### Calculated formation energies of crystals of two elements

For 12 crystals of two elements, we worked out the formation energies. The method was r2SCAN, and the program was the unnamed code. The table shows the values. The mean atomic mass follows from the formula alone. It is not a result of the calculations.

| crystal | structure | mean atomic mass (u) | formation energy (eV/atom) |
|---|---|---|---|
| CoGe | C2/m | 66 | -0.061 |
| CoGa | CsCl type | 64 | -0.175 |
| CsH | rock salt | 67 | -0.260 |
| Rh2Ge | Pnma | 93 | -0.468 |
| ScPd | CsCl type | 76 | -0.933 |
| NaSe | P6_3/mmc | 51 | -0.996 |
| LiCl | CsCl type | 21 | -1.766 |
| V2O5 | C2/m | 26 | -2.300 |
| SrO | zinc blende | 52 | -2.768 |
| Nb2O5 | C2/c | 38 | -2.889 |
| TiO2 | Pbcn | 27 | -3.325 |
| ZrO2 | cotunnite | 41 | -3.658 |

Crystals with a higher mean atomic mass mostly have a higher formation energy as well. This is a trend, not a strict rule. The trend does not hold for ZrO2 and LiCl. ZrO2 has a mean atomic mass of 41 u and LiCl one of 21 u. Still, the formation energy of ZrO2 is lower: -3.658 eV/atom against -1.766 eV/atom. 5 crystals in the table contain oxygen. Their mean formation energy is -2.988 eV/atom. The other crystals have a mean formation energy of -0.666 eV/atom.